The following table holds 12 point defects in crystals that contain silicon. For each of them the outward shift of the neighbours and maximum shift of a host atom were calculated with PBEsol, and the program used was VASP.

| crystal | crystal structure | defect | mean outward shift of neighbours (Å) | max. shift of a host atom (Å) |
|---|---|---|---|---|
| NbWSi4 | Cmmm | Nb-on-W antisite, cell of 36 atoms | 0.017 | 0.020 |
| NaAlSi | P4/nmm | Si vacancy, +0.75% biaxial strain in the (001) plane, cell of 23 atoms | -0.038 | 0.054 |
| CaMgSi | Pnma | Si vacancy, cell of 23 atoms | 0.033 | 0.094 |
| Li2MgSi | P-43m | Si-on-Mg antisite (next to 8 Li, 2 Mg and 4 Si), cell of 32 atoms | -0.056 | 0.124 |
| CdCu2SiSe4 | I-4 | Cu vacancy (site 2 of 2), cell of 31 atoms | -0.141 | 0.163 |
| BaLaAl2Si2 | P6/mmm | Al vacancy, cell of 35 atoms | -0.173 | 0.176 |
| Si5GeN8 | I-4 | Si vacancy (site 1 of 2), cell of 27 atoms | 0.109 | 0.187 |
| ZnSiN2 | R3m | Zn-on-Si antisite, cell of 28 atoms | 0.202 | 0.234 |
| Si2GeC | P-4m2 | Si-on-C antisite, cell of 32 atoms | 0.342 | 0.344 |
| SiC3 | R3m | C vacancy (next to 4 C), −0.75% biaxial strain in the (0001) plane, cell of 27 atoms | 0.229 | 0.345 |
| LaMnSi | P4/nmm | Mn vacancy, cell of 23 atoms | -0.294 | 0.396 |
| FePdSi4 | R-3m | Fe vacancy, cell of 23 atoms | -0.073 | 0.479 |

For these crystals, the maximum shift of a host atom does not rise or fall in any regular way with the outward shift of the neighbours. The outward shift of the neighbours is largest for the Si-on-C antisite in Si2GeC, at 0.342 Å, and smallest for the Mn vacancy in LaMnSi, at -0.294 Å.